Change in volume per atom, distance to the site's neighbours and density of states near the Fermi level of point defects in crystals that contain carbon

Table below has 17 point defects in crystals that contain carbon. Columns: change in volume per atom, distance to the site's neighbours and density of states near the Fermi level. All values calculated with PBEsol in VASP.

| crystal | crystal structure | defect | change in volume (%) | mean distance to neighbours (Å) | DOS within 0.4 eV of the Fermi level (states/eV per atom) |
|---|---|---|---|---|---|
| Ti2MoCN2 | P-6m2 | P-doped, cell of 24 atoms | 4.6 | 2.3164 | 0.6 |
| Ta5NbC6 | P2/m | 8.33% P | 3.9 | 2.4226 | 0.3 |
| ZrTa4C5 | I4/m | Ge-doped, cell of 30 atoms | 3.6 | 2.4438 | 0.3 |
| TaNbC2 | R-3m | P-doped, cell of 28 atoms | 3.2 | 2.4161 | 0.3 |
| SrZrB4C4 | P4/m | Ba-doped, cell of 40 atoms | 1.8 | 2.7837 | 0.1 |
| Nb2CN | Imm2 | 25% B | 1.4 | 2.2599 | 0.6 |
| Ta4CN | P-3m1 | Zr-doped, cell of 24 atoms | 1.2 | 2.2471 | 0.3 |
| Si14GeC | P3m1 | Sn-doped, cell of 64 atoms | 0.8 | 2.4897 | 0.1 |
| Hf3C2N | I4/mmm | Zr-doped, cell of 30 atoms | 0.3 | 2.3040 | 0.2 |
| Ga2Fe6C | P4/mmm | 12.5% Zn | 0.0 | 2.5936 | 0.8 |
| Zr4Hf3C2N5 | I4mm | 10% O | 0.0 | 2.3041 | 0.3 |
| Zr2CS | P6_3/mmc | Hf-doped, cell of 32 atoms | −0.2 | 2.2774 | 0.2 |
| Ti4CN | Cmmm | W-doped, cell of 24 atoms | −0.3 | 2.0798 | 0.5 |
| TaNb3C4 | Pm-3m | W-doped, cell of 32 atoms | −0.5 | 2.2098 | 0.4 |
| TaMoC2 | Imm2 | 12.5% W | −0.6 | 2.1928 | 0.5 |
| VWC2 | Pmm2 | 12.5% Cr | −0.6 | 2.1015 | 0.6 |
| Ge2PbC3 | P3m1 | B-doped, cell of 24 atoms | −4.5 | 1.7817 | 0.1 |

Trend: larger change in volume per atom, larger distance to the site's neighbours. It holds for most rows, not all. Not all pairs follow. For P-doped Ti2MoCN2, change in volume per atom is 4.6 % and distance to the site's neighbours is 2.3164 Å. For Ga2Fe6C with 12.5% Zn, change in volume per atom is 0.0 % and distance to the site's neighbours is 2.5936 Å. So the larger change in volume per atom comes with the smaller distance to the site's neighbours here. Change in volume per atom runs from −4.5 % for B-doped Ge2PbC3 up to 4.6 % for P-doped Ti2MoCN2.